**Calculated band gap, electron affinity and ionisation energy of films with (110) faces**

Each row gives band gap, electron affinity and ionisation energy for one of 6 films with (110) faces. The values come from vdW-DF2 calculations in SIESTA. Relaxation of the structures was done earlier with PBEsol, not with the method used here.

| crystal | crystal structure | film | band gap (eV) | electron affinity (eV) | ionisation energy (eV) |
|---|---|---|---|---|---|
| GaAgSe2(110) | I-42d | 4.2 Å | 2.19 | 4.00 | 6.2 |
| In2Ge2O7(110) | C2/m | 5.2 Å | 1.41 | 6.15 | 7.6 |
| InP(110) | zinc blende | 12.5 Å | 1.14 | 4.23 | 5.4 |
| Sn(110) | Ia-3 | 5.6 Å, H-capped | 0.89 | 4.10 | 5.0 |
| PbTe(110) | rock salt | 9.2 Å | 0.82 | 3.98 | 4.8 |
| GaInP2(110) | I-42d | 6.0 Å | 0.70 | 4.79 | 5.5 |

Crystals with a higher ionisation energy mostly have a larger electron affinity as well. GaAgSe2(110) and InP(110) go against this tendency. GaAgSe2(110) has the higher ionisation energy of the two (6.2 eV against 5.4 eV). Yet its electron affinity is smaller: 4.00 eV against 4.23 eV. The ionisation energy ranges from 4.8 eV for PbTe(110) to 7.6 eV for In2Ge2O7(110).